All values in the table are calculated results: the basal-plane thermal expansion coefficient at 300 K, density and elastic constant C33 of 6 crystals of space group P4/mmm, obtained with PBEsol in VASP.

| crystal | basal-plane thermal expansion coefficient at 300 K (×10⁻⁶/K) | density (g/cm³) | C33 (GPa) |
|---|---|---|---|
| Cd3SnSe4 | 21.7 | 6.9 | 129.87 |
| Cd3SnTe4 | 23.0 | 7.2 | 113.74 |
| NbWSi4 | 6.7 | 7.8 | 478.68 |
| TaMo3 | 4.6 | 12.3 | 459.34 |
| TaPt | 8.2 | 19.7 | 466.53 |
| TiAlRu2 | 7.0 | 8.4 | 388.72 |

- Of all the crystals in the table, NbWSi4 has the highest elastic constant C33 (478.68 GPa) and Cd3SnTe4 the lowest (113.74 GPa).
- In general, the elastic constant C33 goes down as the basal-plane thermal expansion coefficient at 300 K goes up, although not in every case.
- One case that goes against this is NbWSi4 compared with TaMo3. With a basal-plane thermal expansion coefficient at 300 K of 6.7 ×10⁻⁶/K against 4.6 ×10⁻⁶/K, NbWSi4 has the larger basal-plane thermal expansion coefficient at 300 K, but its elastic constant C33 of 478.68 GPa is higher than the 459.34 GPa of TaMo3.